Computed elastic constant C44, density and longitudinal speed of sound for crystals of space group R-3m

The elastic constant C44, density and longitudinal speed of sound given here for 8 crystals of space group R-3m are results of MACE-MPA-0 calculations run in MACE. The mean atomic mass is fixed by the formula of each crystal.

| crystal | mean atomic mass (u) | C44 (GPa) | density (g/cm³) | longitudinal speed of sound (km/s) |
|---|---|---|---|---|
| Y2CO | 51.46 | 67 | 5.482 | 6.4 |
| BaMgC2O6 | 28.17 | 18 | 3.662 | 5.5 |
| SnPb4Te3S2 | 139.44 | 32 | 7.362 | 3.1 |
| Zr2TiMo2N5 | 49.23 | 143 | 7.394 | 7.0 |
| Zr4NbN5 | 52.78 | 145 | 7.319 | 7.5 |
| FeCo6 | 58.49 | 57 | 8.746 | 5.5 |
| Cd4SnS5 | 72.86 | 30 | 5.593 | 4.3 |
| KGdTe2 | 112.89 | 16 | 5.064 | 3.1 |

Zr4NbN5 has the highest elastic constant C44 in the set, 145 GPa, while KGdTe2 has the lowest elastic constant C44, 16 GPa. As a tendency, the longitudinal speed of sound increases with the elastic constant C44. SnPb4Te3S2 and BaMgC2O6 are one exception to this tendency: SnPb4Te3S2 has the higher elastic constant C44 (32 GPa against 18 GPa), yet its longitudinal speed of sound is lower (3.1 km/s against 5.5 km/s).